We calculated Young's modulus, Debye temperature and band gap for 13 crystals of space group I-4. All values come from PBEsol calculations carried out in VASP 6.6.1.

| crystal | Young's modulus (GPa) | elastic Debye temperature (K) | band gap (eV) |
|---|---|---|---|
| Mg2HfSiAs4 | 40.4 | 205 | 0.901 |
| BaSrMo2O8 | 75.6 | 325 | 3.831 |
| LiIn2AgTe4 | 32.5 | 156 | 0.805 |
| Be2SiSnAs4 | 119.6 | 387 | 0.553 |
| GaInCdSiAs4 | 84.8 | 286 | 0.245 |
| Li2AlGaTe4 | 32.5 | 181 | 1.657 |
| ZnAl2Se4 | 64.1 | 279 | 2.201 |
| Si4PbC5 | 361.7 | 766 | 1.840 |
| Mg2SiSnAs4 | 63.3 | 277 | 1.024 |
| Al4InSb4P | 75.5 | 283 | 1.138 |
| Na2SbPN4 | 126.5 | 493 | 2.269 |
| MgAl2GeN4 | 256.9 | 760 | 2.978 |
| Ga4Si2SeS | 90.4 | 344 | 1.101 |

There is a general tendency for a higher Young's modulus to go with a higher Debye temperature. The comparison of GaInCdSiAs4 with BaSrMo2O8 runs against the tendency: the Young's modulus of GaInCdSiAs4 is higher (84.8 GPa against 75.6 GPa), whereas its Debye temperature is lower (286 K against 325 K).